### The longitudinal speed of sound, volume per atom and Debye temperature of crystals that contain bismuth

This table collects calculated values of longitudinal speed of sound, volume per atom and Debye temperature for 8 crystals that contain bismuth. The calculations used r2SCAN as implemented in VASP 6.6.1.

\begin{tabular}{lrrr}
\hline
crystal & longitudinal speed of sound (km/s) & volume per atom (Å³) & elastic Debye temperature (K) \\
\hline
KHf2BiO6 (P4/mmm) & 5.982 & 13.6 & 460 \\
Ba2YBiO6 (Fm-3m) & 5.737 & 16.0 & 433 \\
BiCN2F (Cmcm) & 4.319 & 12.8 & 346 \\
Sr6BiAsN2 (Fm-3m) & 4.565 & 27.6 & 311 \\
Al4Bi2SbAs (P-42m) & 4.307 & 28.9 & 266 \\
GaIn2Bi2P (I-4m2) & 3.453 & 31.8 & 198 \\
In4GeBi2Te (I-42m) & 3.180 & 35.6 & 173 \\
In2BiSb (P-4m2) & 3.205 & 36.9 & 172 \\
\hline
\end{tabular}

Of all crystals in the table, In2BiSb has the largest volume per atom, at 36.9 Å³. The smallest volume per atom belongs to BiCN2F, at 12.8 Å³. As a rule, a larger volume per atom goes with a lower Debye temperature, though the rule need not hold for every pair. Compare KHf2BiO6 with BiCN2F. The volume per atom is 13.6 Å³ for KHf2BiO6 and 12.8 Å³ for BiCN2F. The Debye temperature, however, is 460 K for KHf2BiO6 and 346 K for BiCN2F, so it is higher for KHf2BiO6.

Such calculations cannot establish that all of these crystals can be made. Some of them have only been described on paper.